# Calculated volume per atom and density of crystals that contain molybdenum

Listed: volume per atom and density of 12 crystals that contain molybdenum, computed with RPBE in VASP 6.6.1. Mean atomic masses are taken from the formulas, not from the calculations.

<table>
<tr><th>crystal</th><th>structure</th><th>mean atomic mass (u)</th><th>volume per atom (Å³)</th><th>density (g/cm³)</th></tr>
<tr><td>W7Mo</td><td>C2/m</td><td>172.9</td><td>16.1</td><td>17.818</td></tr>
<tr><td>W3Mo</td><td>Fm-3m</td><td>161.9</td><td>16.1</td><td>16.711</td></tr>
<tr><td>RhMo</td><td>P4/mmm</td><td>99.4</td><td>15.0</td><td>11.022</td></tr>
<tr><td>W3MoC4</td><td>Amm2</td><td>86.9</td><td>10.6</td><td>13.641</td></tr>
<tr><td>HfMoN2</td><td>P-6m2</td><td>75.6</td><td>11.0</td><td>11.380</td></tr>
<tr><td>TaMoC2</td><td>R-3m</td><td>75.2</td><td>11.0</td><td>11.399</td></tr>
<tr><td>TiMoGe</td><td>R3m</td><td>72.1</td><td>17.1</td><td>7.018</td></tr>
<tr><td>W2MoSi6</td><td>C222</td><td>70.2</td><td>13.7</td><td>8.512</td></tr>
<tr><td>AlMo</td><td>Cmmm</td><td>61.5</td><td>15.6</td><td>6.553</td></tr>
<tr><td>Al2Mo</td><td>I4/mmm</td><td>50.0</td><td>15.7</td><td>5.283</td></tr>
<tr><td>Ti2Al5Mo</td><td>P4/mmm</td><td>40.8</td><td>16.0</td><td>4.227</td></tr>
<tr><td>Ti2AlMoC2</td><td>P6_3mc</td><td>40.4</td><td>12.7</td><td>5.294</td></tr>
</table>

A higher density mostly goes with a higher mean atomic mass here. Against this trend, the mean atomic mass of TaMoC2 (75.2 u) is lower than that of RhMo (99.4 u), even though the density of TaMoC2 (11.399 g/cm³) is higher than that of RhMo (11.022 g/cm³).

RhMo has the heavier atoms but is still less dense than TaMoC2. Its atoms take up more room (15.0 Å³ against 11.0 Å³ per atom), and density is mean atomic mass over volume per atom. That explains the difference. A mean density of 5.339 g/cm³ is found for the 4 crystals that contain aluminium, against 12.188 g/cm³ for the rest. Of all entries, W7Mo has the highest density (17.818 g/cm³) and Ti2Al5Mo the lowest (4.227 g/cm³).